**Table of bulk modulus and elastic constant C33 for crystals that contain copper**

This table gives calculated values of the bulk modulus and elastic constant C33 for 9 crystals that contain copper. All values come from MACE-MPA-0 calculations run in MACE.

```
crystal       structure  bulk modulus (GPa)  C33 (GPa)
Co5Cu             P-3m1                 190        365
ZnCu2SnO4         P-3m1                 114        294
Al7Co2Ni2Cu4       P3m1                 121        248
AlCu          NiAs type                 120        239
AlCoCuRu           P4mm                 183        230
GaCuO2            P-6m2                 144        201
Co3NiCu4         P4/mmm                 159        197
Cu4GeP10            R3m                  57        151
Ti4Cu3Ir         P4/mmm                 136        143
```

In this table, the bulk modulus and the elastic constant C33 show no clear relation.